For 9 crystals that contain silicon, the minimum direct gaps were calculated with TPSS in VASP. The results are listed in the table below. The crystal structures were relaxed beforehand with PBE. The mean atomic masses are determined by the formulas, not by the calculations.

| crystal | structure | minimum direct gap (eV) | mean atomic mass (u) |
|---|---|---|---|
| HfSiC2 | P6_3mc | 1.09 | 57.6 |
| HfSiO4 | F-43m | 5.11 | 45.1 |
| Si3Ge | P3m1 | 0.74 | 39.2 |
| HfSi3C4 | P3m1 | 1.16 | 38.8 |
| ZrSiC2 | R3m | 1.03 | 35.8 |
| SnSiO4 | Cmmm | 1.96 | 35.1 |
| Si7Ge | P-43m | 0.47 | 33.7 |
| Ti2Si3C5 | P3m1 | 1.12 | 24.0 |
| SiC | P3m1 | 2.81 | 20.0 |

The minimum direct gap is largest for HfSiO4 (5.11 eV) and smallest for Si7Ge (0.47 eV). The table shows no clear relation between minimum direct gap and mean atomic mass.